I ran r2SCAN calculations in the unnamed plane-wave code for 8 single layers and collected their density of states near the Fermi level and maximum atomic spin moment in the table below.

```
crystal     DOS within 0.2 eV of the Fermi level (states/eV per atom)  max. spin moment of an atom (μB)
MnPTe3                                                          0.116                             4.461
FeSbSe4                                                         0.406                             2.864
ReW2MoSeS7                                                      0.239                             0.498
CoPd5Cl2                                                        0.728                             2.451
ZrVS4                                                           0.312                             1.123
CoPd5I2                                                         0.824                             2.468
HfVS4                                                           0.280                             1.151
TaVMo2Se8                                                       0.265                             1.036
```

CoPd5I2 has the highest density of states near the Fermi level in the table, at 0.824 states/eV per atom, and MnPTe3 the lowest density of states near the Fermi level, at 0.116 states/eV per atom. Knowing the density of states near the Fermi level of a crystal in this set tells me little about its maximum atomic spin moment.